Given below are mean nearest-neighbour distance, density of states near the Fermi level and density of 10 crystals of space group P3m1 that contain nitrogen, as calculated with PBE using GPAW. The mean atomic mass is not a calculated result. It follows from the formula.

| crystal | mean nearest-neighbour distance (Å) | DOS within 0.2 eV of the Fermi level (states/eV per atom) | density (g/cm³) | mean atomic mass (u) |
|---|---|---|---|---|
| Ru2Mo2CN3 | 2.0510 | 0.84 | 8.90 | 56.0 |
| HfTi2MoN4 | 2.1508 | 0.59 | 8.61 | 53.3 |
| ZrHfNbN3 | 2.2403 | 0.37 | 9.74 | 67.4 |
| ZrHfCrN3 | 2.1845 | 0.33 | 9.29 | 60.6 |
| ZrHf2C2N | 2.2989 | 0.17 | 10.78 | 81.0 |
| In3PN2 | 2.2420 | 0.12 | 5.85 | 67.2 |
| Al2AsN | 2.0671 | 0.11 | 3.62 | 35.7 |
| Al3PN2 | 1.9829 | 0.11 | 2.86 | 23.3 |
| WSiN2 | 1.8321 | 0.09 | 9.40 | 60.0 |
| Ga3PN2 | 2.0735 | 0.07 | 5.00 | 44.7 |

Of all entries, ZrHf2C2N has the highest density (10.78 g/cm³) and Al3PN2 the lowest (2.86 g/cm³). A higher mean atomic mass mostly goes with a higher density here. Against this trend, the density of In3PN2 (5.85 g/cm³) is lower than that of Ru2Mo2CN3 (8.90 g/cm³), even though the mean atomic mass of In3PN2 (67.2 u) is higher than that of Ru2Mo2CN3 (56.0 u). The lower density of In3PN2 despite its heavier atoms is due to the volume per atom, 19.1 Å³ against 10.4 Å³ for Ru2Mo2CN3. Since density is mean atomic mass over volume per atom, the extra volume accounts for the difference. Similar mean atomic mass does not imply similar density, as shown by ZrHfNbN3 (67.4 u, 9.74 g/cm³) and In3PN2 (67.2 u, 5.85 g/cm³).